Each row gives defect formation energy and maximum gap near the Fermi level for one of 11 point defects in crystals that contain titanium. The values come from PBE calculations in CP2K.

| crystal | crystal structure | defect | defect formation energy (eV) | max. gap near the Fermi level (eV) |
|---|---|---|---|---|
| ZrHf2TiO8 | C2/m | Ti-on-Hf antisite, cell of 36 atoms | 1.740 | 2.5 |
| HfTiO4 | P-42_1m | Ti-on-Hf antisite, cell of 24 atoms | 1.808 | 2.3 |
| TiSiC2 | P3m1 | C interstitial, cell of 37 atoms | 2.051 | 0.3 |
| HfTiPb2O6 | P4mm | O vacancy (next to 1 Hf and 1 Ti), cell of 29 atoms | 4.848 | 1.2 |
| PbTiO3 | P4mm | O vacancy (1-fold site), cell of 29 atoms | 5.046 | 1.3 |
| ZrTi2Pb3O9 | Pmm2 | O vacancy (site 5 of 6), cell of 29 atoms | 5.151 | 1.1 |
| HfTi3O8 | Immm | O vacancy (site 1 of 3), cell of 35 atoms | 5.320 | 2.4 |
| Zr2HfTiO8 | P-42m | O vacancy (4-fold site), cell of 23 atoms | 5.518 | 2.3 |
| TiO2 | Pnma | O vacancy (2-fold site), cell of 23 atoms | 5.786 | 2.7 |
| TiSi3O8 | C2/m | O vacancy (site 3 of 3), cell of 35 atoms | 5.808 | 0.8 |
| ZrTi2GeO8 | Pm | O vacancy (site 7 of 8), cell of 23 atoms | 5.849 | 2.4 |

The O vacancy in TiO2 and the C interstitial in TiSiC2 mark the two ends of the maximum gap near the Fermi level range. The value is 2.7 eV for the O vacancy in TiO2 and 0.3 eV for the C interstitial in TiSiC2. We find no clear trend of the defect formation energy with the maximum gap near the Fermi level in this set.